For 6 point defects in crystals that contain silicon, the table gives the outward shift of the neighbours and maximum shift of a host atom obtained from PET-OMat-S calculations in UPET 0.3.1.

```
crystal,crystal structure,defect,mean outward shift of neighbours (Å),max. shift of a host atom (Å)
SiS2,I-42d,"S-on-Si antisite, cell of 24 atoms",0.1,0.494
WMoSi4,C2/m,"Si-on-W antisite, cell of 36 atoms",0.0,0.065
HfPdSi,Pnma,"Hf vacancy, cell of 23 atoms",0.0,0.092
TiPtSi2,Pm,"Pt vacancy (next to 2 Pt, 6 Si and 2 Ti), cell of 31 atoms",-0.1,0.224
SiC,P6_3mc,"C-on-Si antisite (site 1 of 2), cell of 32 atoms",-0.2,0.211
Si3Sn2C,P3m1,"C-on-Si antisite (next to 1 C), cell of 24 atoms",-0.3,0.334
```

Of all entries, the S-on-Si antisite in SiS2 shows the largest maximum shift of a host atom and the Si-on-W antisite in WMoSi4 the smallest, with 0.494 Å and 0.065 Å respectively. In this table, the outward shift of the neighbours and the maximum shift of a host atom show no clear relation.